# Films with (11-20) faces: net spin moment per atom and surface energy

Calculated net spin moment per atom and surface energy are given for 8 films with (11-20) faces, using PBE as implemented in GPAW.

| crystal | crystal structure | film | net moment per atom (μB) | surface energy (J/m²) |
|---|---|---|---|---|
| Fe2TeSe(11-20) | P-6m2 | 6.0 Å | 1.1 | 0.56 |
| FeCo(11-20) | R-3m | 6.4 Å | 2.2 | 2.38 |
| NaCrSe2(11-20) | R-3m | 5.7 Å | 0.8 | 0.65 |
| MnCrTe2(11-20) | P-3m1 | 4.2 Å | 2.0 | 0.30 |
| TaFeN2(11-20) | P-6m2 | 8.8 Å | 0.6 | 1.40 |
| MnZnTeO(11-20) | P3m1 | 5.9 Å | 1.2 | 0.00 |
| CoNiRu(11-20) | P3m1 | 6.5 Å | 0.8 | 2.35 |
| CrAuS2(11-20) | R-3m | 7.1 Å | 0.8 | 0.61 |

We see no systematic dependence of net spin moment per atom on surface energy here. With a surface energy of 2.38 J/m², FeCo(11-20) is close to CoNiRu(11-20) (2.35 J/m²). Their net spin moments per atom, however, are 2.2 μB and 0.8 μB.